We ran r2SCAN calculations in the unnamed code for 7 crystals that contain bismuth. The table gives the resulting maximum atomic spin moment and longitudinal speed of sound for each of them.

```
crystal	structure	max. spin moment of an atom (μB)	longitudinal speed of sound (km/s)
LaScFeBiO6	R3	3.86	5.48
Sr2FeBiO6	Fm-3m	3.85	6.15
Gd4BiSbO4	Pmmn	6.91	3.83
Gd4BiSbN4	P4/mmm	6.86	2.98
ScFeBi2O6	R3	3.87	4.37
DyPtBi	half-Heusler	4.86	3.29
Gd4BiSbO4	P4/mmm	6.92	3.81
```

The longitudinal speed of sound spans from 2.98 km/s for Gd4BiSbN4 up to 6.15 km/s for Sr2FeBiO6. As a rule, though not without exceptions, a crystal with a larger maximum atomic spin moment in this table has a lower longitudinal speed of sound. Not every crystal fits, though. Gd4BiSbO4 (Pmmn) has a maximum atomic spin moment of 6.91 μB against 4.86 μB for DyPtBi, but its longitudinal speed of sound, at 3.83 km/s, is higher than the 3.29 km/s of DyPtBi. Gd4BiSbO4 (P4/mmm) and Gd4BiSbN4 break the pattern as well: Gd4BiSbO4 (P4/mmm) has the larger maximum atomic spin moment (6.92 μB against 6.86 μB), yet its longitudinal speed of sound is higher than that of Gd4BiSbN4 (3.81 km/s against 2.98 km/s).